Maximum shift of a host atom, gap between filled and empty levels and maximum atomic spin moment of copper interstitials

The following table collects the maximum shift of a host atom, gap between filled and empty levels and maximum atomic spin moment for 9 copper interstitials. Every entry comes from a calculation with PBE in VASP 6.6.1.

| crystal | crystal structure | defect | max. shift of a host atom (Å) | gap between filled and empty levels (eV) | max. spin moment of an atom (μB) |
|---|---|---|---|---|---|
| YNbO4 | P2_1 | Cu interstitial, cell of 25 atoms | 0.31 | 0.000 | 0.31 |
| Lu2TaNbO8 | P2 | Cu interstitial, cell of 25 atoms | 0.23 | 0.000 | 0.61 |
| NaLiTaNbO6 | C2 | Cu interstitial, cell of 31 atoms | 0.14 | 0.000 | 0.27 |
| Zr3HfO8 | Pmm2 | Cu interstitial, cell of 25 atoms | 0.27 | 0.223 | 0.13 |
| Si2Ge3SnN8 | Pm | Cu interstitial, cell of 29 atoms | 2.14 | 0.158 | 0.42 |
| KTlI2 | P4/mmm | Cu interstitial, cell of 33 atoms | 0.47 | 0.214 | 0.14 |
| RbI | rock salt | Cu interstitial, cell of 33 atoms | 0.14 | 0.267 | 0.24 |
| CsMgCl3 | P6_3/mmc | Cu interstitial, cell of 31 atoms | 0.34 | 0.117 | 0.27 |
| Ba2HfO4 | I4/mmm | Cu interstitial, cell of 36 atoms | 0.50 | 0.521 | 0.24 |

Reading down the maximum atomic spin moment column, the Cu interstitial in Lu2TaNbO8 has the largest value at 0.61 μB, and the Cu interstitial in Zr3HfO8 has the smallest at 0.13 μB. In most rows, the maximum atomic spin moment is smaller when the gap between filled and empty levels is larger. This is a tendency rather than a strict rule. A departure from this is found for the Cu interstitial in Si2Ge3SnN8 and the Cu interstitial in NaLiTaNbO6. Although the gap between filled and empty levels of the Cu interstitial in Si2Ge3SnN8 is larger (0.158 eV versus 0.000 eV), its maximum atomic spin moment is larger (0.42 μB versus 0.27 μB).